## Calculated density of states near the Fermi level and distance to the site's neighbours of point defects in crystals that contain gallium

Listed below are the density of states near the Fermi level and distance to the site's neighbours of 6 point defects in crystals that contain gallium. All values are calculated, with revTPSS as the method and VASP as the program.

```
crystal	crystal structure	defect	DOS within 0.4 eV of the Fermi level (states/eV per atom)	mean distance to neighbours (Å)
Al2Ga4P3N3	Cm	16.7% C	0.112	2.0189
Ga2PN	P3m1	S-doped, cell of 36 atoms	0.059	2.3578
GaNi	CsCl type	In-doped, cell of 32 atoms	0.439	2.5881
GaInSbAs	P3m1	Pb-doped, cell of 32 atoms	0.126	2.8521
Nb3Ga	Pm-3n	25% Al	1.253	2.8894
GaInTe2	R-3m	Hg-doped, cell of 28 atoms	0.385	3.0473
```

At the upper end of the range, Hg-doped GaInTe2 reaches a distance to the site's neighbours of 3.0473 Å. At the lower end stands Al2Ga4P3N3 with 16.7% C, with 2.0189 Å. A larger distance to the site's neighbours is, for the most part, accompanied by a higher density of states near the Fermi level. One departure from the trend concerns S-doped Ga2PN and Al2Ga4P3N3 with 16.7% C. With a distance to the site's neighbours of 2.3578 Å, S-doped Ga2PN lies above Al2Ga4P3N3 with 16.7% C at 2.0189 Å, but its density of states near the Fermi level, 0.059 states/eV per atom, is lower than that of Al2Ga4P3N3 with 16.7% C, 0.112 states/eV per atom. An almost identical distance to the site's neighbours, 2.8521 Å for Pb-doped GaInSbAs and 2.8894 Å for Nb3Ga with 25% Al, does not lead to a similar density of states near the Fermi level. The values are 0.126 states/eV per atom and 1.253 states/eV per atom.